# Table of mean nearest-neighbour distance and formation energy for crystals that contain silicon

For 16 crystals that contain silicon, we report the mean nearest-neighbour distance and formation energy as obtained from calculations with SevenNet-0, run in SevenNet. The mean atomic mass in the table is not a result of the calculations but follows directly from the chemical formula.

| crystal | mean nearest-neighbour distance (Å) | formation energy (eV/atom) | mean atomic mass (u) |
|---|---|---|---|
| SiO2 (Pbcn) | 1.777 | -2.5776 | 20.03 |
| MgSiN2 (R-3m) | 1.999 | -0.9447 | 20.10 |
| Si5GeN8 (R-3m) | 1.830 | -0.7764 | 23.22 |
| Sc2SiGeO7 (Cm) | 1.764 | -2.8922 | 27.51 |
| ZnSiO3 (Pnma) | 1.853 | -2.0233 | 28.29 |
| Mg2SiSnN4 (P2_1) | 1.919 | -0.7750 | 31.43 |
| Si2GeC (I-42d) | 2.042 | 0.1756 | 35.20 |
| ZrHfSi2O8 (Pm) | 1.744 | -2.9696 | 37.82 |
| HfSiO4 (P-3m1) | 1.749 | -2.9420 | 45.10 |
| VCr5Si2 (P-4m2) | 2.325 | -0.4725 | 45.89 |
| Ti3Co3Si2Ge (P-62m) | 2.421 | -0.7767 | 49.91 |
| TiVSi2Ge2 (C2) | 2.563 | -0.4133 | 50.04 |
| Co3NiSiGe (P3m1) | 2.344 | -0.3385 | 56.03 |
| Si5Sn3 (R3m) | 2.449 | 0.1534 | 62.07 |
| WSiGe (I4mm) | 2.659 | -0.2011 | 94.85 |
| IrRuSiGe (Pmn2_1) | 2.449 | -0.5173 | 98.50 |

Of all entries, WSiGe has the largest mean nearest-neighbour distance, at 2.659 Å, while ZrHfSi2O8 has the smallest mean nearest-neighbour distance, at 1.744 Å. Looking at the mean nearest-neighbour distance and the formation energy side by side, the two tend to increase together: a larger mean nearest-neighbour distance mostly comes with a higher formation energy. Set against Si2GeC, IrRuSiGe breaks the pattern: with 2.449 Å its mean nearest-neighbour distance is larger than the 2.042 Å of Si2GeC, but with -0.5173 eV/atom its formation energy is lower than the 0.1756 eV/atom of Si2GeC.